This table covers 10 crystals of three elements. It gives their net spin moment per atom and formation energy, calculated with PBE. The program was CP2K.

<table>
<tr><th>crystal</th><th>net moment per atom (μB)</th><th>formation energy (eV/atom)</th></tr>
<tr><td>Cr2CoO4 (spinel)</td><td>1.286</td><td>-1.7543</td></tr>
<tr><td>ScTaFe4 (P6_3mc)</td><td>1.045</td><td>-0.2007</td></tr>
<tr><td>Zr5Mn5Si6 (P31m)</td><td>0.570</td><td>-0.4784</td></tr>
<tr><td>MnCd4S5 (P3m1)</td><td>0.500</td><td>-0.7018</td></tr>
<tr><td>TaCrO4 (Cmmm)</td><td>0.500</td><td>-2.5605</td></tr>
<tr><td>Ta2VO6 (Cmmm)</td><td>0.290</td><td>-2.6955</td></tr>
<tr><td>Rb4MoS4 (P-43m)</td><td>0.222</td><td>-0.8932</td></tr>
<tr><td>Co2CuGe2 (Pmma)</td><td>0.126</td><td>-0.1361</td></tr>
<tr><td>VW3Si5 (Imm2)</td><td>0.105</td><td>-0.1901</td></tr>
<tr><td>LaFeS3 (R3m)</td><td>0.000</td><td>-1.1017</td></tr>
</table>

The net spin moment per atom ranges from 0.000 μB for LaFeS3 to 1.286 μB for Cr2CoO4. The formation energy does not predict the net spin moment per atom here. No clear tendency is visible.